All values in the following table come from r2SCAN calculations in VASP 6.6.1 and give the net spin moment per atom, density of states near the Fermi level and degree of spin polarisation near the Fermi level of 7 crystals that contain tantalum. The geometries were taken from an earlier relaxation with LDA.

| crystal | structure | net moment per atom (μB) | DOS within 0.2 eV of the Fermi level (states/eV per atom) | degree of spin polarisation (%) |
|---|---|---|---|---|
| TaAlCo6 | P4/mmm | 0.72 | 0.806 | 83 |
| HfTa2Fe | P4/mmm | 0.21 | 0.753 | 2 |
| TaMnAlRu | F-43m | 0.25 | 0.730 | 96 |
| TaMnAlPt | F-43m | 0.22 | 0.578 | 67 |
| TaNbCr2CN3 | P4mm | 0.63 | 0.335 | 6 |
| Ba2TaRuO6 | P4/mmm | 0.11 | 0.185 | 77 |
| Ba2TaFeO6 | P4/mmm | 0.47 | 0.140 | 58 |

Looking at the net spin moment per atom, the values span from 0.11 μB for Ba2TaRuO6 to 0.72 μB for TaAlCo6. Knowing the density of states near the Fermi level of a crystal here does not tell you much about its net spin moment per atom, since the two are not related in any obvious way.